**Calculated effective electron mass and band gap for crystals of space group C2**

Calculations with GLLB-SC in GPAW 26.7.0 were carried out for 10 crystals of space group C2, and the resulting effective electron mass and band gap are tabulated below. All structures had been relaxed with PBE before the values were calculated. Unlike the other values, the mean atomic mass is obtained from the formula alone.

```
crystal,mean atomic mass (u),electron mass (mₑ),band gap (eV)
CdHg5Te6,157,0.316,1.0
Ge3SeS5,51,0.466,3.7
Si2TeS3,47,0.556,3.8
Si2Se3S,54,0.583,4.3
Zr3Ge3N8,43,0.627,3.4
ZrSi2O6,27,0.635,8.9
SiO2,20,0.641,10.2
Al3As2PO12,25,0.752,7.3
Zr3Si3N8,34,0.785,3.4
Au2BiAsO8,67,1.704,2.6
```

SiO2 has the largest band gap of the table, 10.2 eV, and CdHg5Te6 the smallest, 1.0 eV. A tendency is seen for the band gap to be smaller in crystals whose mean atomic mass is higher. This does not hold for Si2Se3S and Zr3Si3N8. The mean atomic mass of Si2Se3S is higher, 54 u against 34 u, while its band gap is larger, 4.3 eV against 3.4 eV. A mean band gap of 7.2 eV is found for the 4 crystals that contain oxygen, compared with 3.3 eV for the rest.